The table holds calculated mean nearest-neighbour distance, maximum zone-centre phonon frequency without LO shift and Fermi velocity of 13 crystals that contain zirconium. Method: PBEsol. Program: SIESTA.

| crystal | mean nearest-neighbour distance (Å) | max. phonon at Γ, no LO shift (cm⁻¹) | mean Fermi velocity (×10⁵ m/s) |
|---|---|---|---|
| Zr2CoCu (Pm) | 2.63 | 237 | 2.237 |
| Zr2CN (P4/mmm) | 2.31 | 525 | 8.116 |
| ZrInFeCo (F-43m) | 2.68 | 231 | 2.158 |
| ZrPb (CsCl type) | 3.12 | 147 | 3.180 |
| ZrTiCN (P4/mmm) | 2.21 | 616 | 6.253 |
| ZrPt (CsCl type) | 2.87 | 134 | 5.734 |
| ZrSiGe2 (P-4m2) | 2.48 | 329 | 2.888 |
| ZrSe2 (fluorite) | 2.83 | 160 | 3.345 |
| ZrRh (CsCl type) | 2.82 | 164 | 5.595 |
| ZrTi2 (P6/mmm) | 2.79 | 193 | 2.512 |
| ZrHf (CsCl type) | 3.04 | 157 | 3.917 |
| ZrRuSb (half-Heusler) | 2.73 | 186 | 2.723 |
| ZrHfN2 (P4/mmm) | 2.27 | 524 | 10.681 |

Where the mean nearest-neighbour distance is larger, the maximum zone-centre phonon frequency without LO shift is mostly lower. Zr2CN does not follow this. Its mean nearest-neighbour distance is larger than that of ZrHfN2, 2.31 Å against 2.27 Å. Yet its maximum zone-centre phonon frequency without LO shift is higher: 525 cm⁻¹ against 524 cm⁻¹. The mean maximum zone-centre phonon frequency without LO shift is 555 cm⁻¹ for the 3 crystals that contain nitrogen. It is 194 cm⁻¹ for the rest. The maximum zone-centre phonon frequency without LO shift is highest for ZrTiCN (616 cm⁻¹) and lowest for ZrPt (134 cm⁻¹).